The following 7 copper-doped crystals that contain cobalt were calculated with PBE in Quantum ESPRESSO 7.5, and the table gives their density of states near the Fermi level and substitution energy.

```json
[
  {"crystal": "CoNi3Si8", "crystal structure": "P4/mmm", "defect": "Cu-doped, cell of 48 atoms", "DOS within 0.4 eV of the Fermi level (states/eV per atom)": 0.3, "substitution energy (eV)": 1.873},
  {"crystal": "CoSi2", "crystal structure": "fluorite", "defect": "Cu-doped, cell of 24 atoms", "DOS within 0.4 eV of the Fermi level (states/eV per atom)": 0.3, "substitution energy (eV)": 1.348},
  {"crystal": "Li2FeCoP2", "crystal structure": "P-4m2", "defect": "Cu-doped, cell of 24 atoms", "DOS within 0.4 eV of the Fermi level (states/eV per atom)": 0.3, "substitution energy (eV)": 1.104},
  {"crystal": "SrCo2As2", "crystal structure": "I4/mmm", "defect": "Cu-doped, cell of 25 atoms", "DOS within 0.4 eV of the Fermi level (states/eV per atom)": 0.8, "substitution energy (eV)": 0.514},
  {"crystal": "Co", "crystal structure": "fcc", "defect": "Cu-doped, cell of 27 atoms", "DOS within 0.4 eV of the Fermi level (states/eV per atom)": 1.1, "substitution energy (eV)": 0.368},
  {"crystal": "Fe3Co2Ni", "crystal structure": "P-3m1", "defect": "Cu-doped, cell of 36 atoms", "DOS within 0.4 eV of the Fermi level (states/eV per atom)": 0.9, "substitution energy (eV)": 0.340},
  {"crystal": "MnCoSb", "crystal structure": "half-Heusler", "defect": "Cu-doped, cell of 24 atoms", "DOS within 0.4 eV of the Fermi level (states/eV per atom)": 0.6, "substitution energy (eV)": 0.292}
]
```

Crystals with a higher density of states near the Fermi level tend to have a lower substitution energy, though not in every case. Cu-doped Co and Cu-doped MnCoSb do not follow this tendency. Cu-doped Co has the higher density of states near the Fermi level (1.1 states/eV per atom against 0.6 states/eV per atom), but its substitution energy (0.368 eV) is higher than that of Cu-doped MnCoSb (0.292 eV). The defects carry no charge, and the atoms added or removed are exchanged with the pure elements.